## Crystals of three elements compared by bulk modulus, mean nearest-neighbour distance, longitudinal speed of sound and transverse speed of sound

MACE 0.3.16 calculations with MACE-MPA-0 give the bulk modulus, mean nearest-neighbour distance, longitudinal speed of sound and transverse speed of sound of the 12 crystals of three elements listed here.

| crystal | bulk modulus (GPa) | mean nearest-neighbour distance (Å) | longitudinal speed of sound (km/s) | transverse speed of sound (km/s) |
|---|---|---|---|---|
| TaNb4C5 (C2/m) | 342.84 | 2.2350 | 8.127 | 4.56 |
| Si4SnC5 (I-4m2) | 195.16 | 1.9335 | 9.263 | 5.42 |
| Nb3CN2 (P-6m2) | 336.08 | 2.2428 | 7.939 | 3.91 |
| SrCaO2 (P-3m1) | 94.07 | 2.5090 | 6.154 | 3.39 |
| LuVHg (I4mm) | 54.39 | 2.9845 | 2.878 | 1.61 |
| Cu6RhIr (P-6m2) | 157.41 | 2.5985 | 4.478 | 2.10 |
| Mg3ZnSe4 (C2/m) | 63.76 | 2.7176 | 4.986 | 2.87 |
| NiPtSi (half-Heusler) | 173.38 | 2.3959 | 4.671 | 2.14 |
| Nb2CuRu (P4/mmm) | 146.57 | 2.7479 | 4.788 | 2.30 |
| Ta3Nb5N8 (P3m1) | 405.07 | 2.2222 | 7.729 | 4.04 |
| HfNbO4 (I-4m2) | 138.52 | 2.0689 | 5.358 | 2.47 |
| TaNb3C4 (Imm2) | 321.78 | 2.2722 | 6.956 | 3.06 |

Crystals with a higher longitudinal speed of sound mostly have a smaller mean nearest-neighbour distance. The trend does not hold for Nb3CN2 and HfNbO4: with a higher longitudinal speed of sound (7.939 km/s against 5.358 km/s), Nb3CN2 has a larger mean nearest-neighbour distance (2.2428 Å against 2.0689 Å). The mean nearest-neighbour distance ranges from 1.9335 Å for Si4SnC5 to 2.9845 Å for LuVHg.